Calculations with LDA, performed in Elk 10.4.9, yield the band gaps of the 10 crystals of space group P-3m1 listed below. All calculations use structures relaxed beforehand with r2SCAN+rVV10. Unlike the other columns, the mean atomic mass is obtained from the formula and not from calculation.

| crystal | band gap (eV) | mean atomic mass (u) |
|---|---|---|
| GeSnSe4 | 0.000 | 84.54 |
| Ga2Ge2Te5 | 0.000 | 102.52 |
| GeSnTe4 | 0.000 | 116.96 |
| Ga2Pb2Te5 | 0.000 | 132.43 |
| Ge2As2Te5 | 0.288 | 103.68 |
| Ge2Sb2Te5 | 0.360 | 114.09 |
| NiPtO4 | 0.414 | 52.96 |
| Lu2Ge2O5 | 0.565 | 63.91 |
| SiH | 1.869 | 14.55 |
| HC | 3.448 | 6.51 |

Averaged over the 6 crystals that contain germanium, the band gap is 0.202 eV, compared with 1.433 eV for the others. Crystals with a larger band gap tend to have a lower mean atomic mass. Of Ge2Sb2Te5 and GeSnSe4, it is Ge2Sb2Te5 that has the larger band gap (0.360 eV, against 0.000 eV for GeSnSe4). Its mean atomic mass, however, is higher: 114.09 u against 84.54 u.